Calculated Young's modulus, bulk modulus, formation energy and mean nearest-neighbour distance of 11 crystals of space group Cm that contain germanium are given below. Method: PBEsol. Program: unnamed code.

| crystal | Young's modulus (GPa) | bulk modulus (GPa) | formation energy (eV/atom) | mean nearest-neighbour distance (Å) |
|---|---|---|---|---|
| Ge2SnC3 | 292.4 | 163.75 | 0.5480 | 2.002 |
| Cu4SiGeTe6 | 64.0 | 59.88 | -0.0479 | 2.531 |
| Si9GeSn2 | 125.5 | 78.67 | 0.0911 | 2.392 |
| Al3GaGeSb2Te | 73.5 | 52.77 | -0.1319 | 2.535 |
| SiGe | 135.1 | 81.20 | 0.0248 | 2.378 |
| Zr4SiGe7 | 202.4 | 121.49 | -0.7042 | 2.660 |
| Ge3Sn3Te3Se2S | 70.4 | 43.04 | -0.2602 | 2.805 |
| WMoSiGe3 | 375.9 | 195.30 | -0.2169 | 2.641 |
| Zr4Si7Ge | 238.5 | 133.34 | -0.7469 | 2.576 |
| V2Mo2Si7Ge | 369.0 | 197.00 | -0.5163 | 2.564 |
| Si2Ge | 142.6 | 85.37 | 0.0095 | 2.370 |

Crystals with a higher formation energy mostly have a smaller mean nearest-neighbour distance. Against the tendency: formation energy -0.2602 eV/atom for Ge3Sn3Te3Se2S and -0.7469 eV/atom for Zr4Si7Ge, mean nearest-neighbour distance 2.805 Å and 2.576 Å. The mean nearest-neighbour distance of Ge3Sn3Te3Se2S is thus larger despite its higher formation energy. The mean nearest-neighbour distance of Ge3Sn3Te3Se2S, 2.805 Å, is the largest in the table. That of Ge2SnC3, 2.002 Å, is the smallest.

Synthesizability is not addressed here. Some of the crystals are known only on paper.